Calculated values of volume per atom and density: crystals that contain germanium

Listed here are 10 crystals that contain germanium together with their volume per atom and density, as calculated in VASP at the rSCAN level.

```
crystal  structure  volume per atom (Å³)  density (g/cm³)
W2GeC     P6_3/mmc                13.243            14.18
PdIrGe      P4/nmm                15.736            13.06
PdMoGe      P4/nmm                15.838             9.61
Pd4GeSn      P-6m2                15.842            10.78
PdIrGe2     Pmc2_1                15.877            11.61
MgGeCS        Pmm2                16.723             3.50
GeO2           R32                18.853             3.07
AuGe4         Ccce                19.088             8.48
GeSn          Pmma                28.984             5.48
RbGeI3         R3m                41.007             4.36
```

As a rule, though not always, a higher density comes with a smaller volume per atom. PdIrGe2 does not follow this pattern: its density is higher than that of PdMoGe (11.61 g/cm³ against 9.61 g/cm³), yet its volume per atom is larger (15.877 Å³ against 15.838 Å³). The mean atomic mass of PdIrGe2 is 111 u, compared with 92 u for PdMoGe. Since density is mean atomic mass divided by volume per atom, this is why PdIrGe2 is the denser crystal even though each of its atoms takes up more room. Another exception is AuGe4, whose density of 8.48 g/cm³ is higher than the 3.50 g/cm³ of MgGeCS, while its volume per atom of 19.088 Å³ is nonetheless larger than that of MgGeCS, which is 16.723 Å³. Although AuGe4 has the larger volume per atom, it is the denser of the two, because its atoms are heavier on average (97 u against 35 u for MgGeCS). Density is mean atomic mass divided by volume per atom, so the heavier atoms more than make up for the extra room. The volume per atom ranges from 13.243 Å³ for W2GeC to 41.007 Å³ for RbGeI3.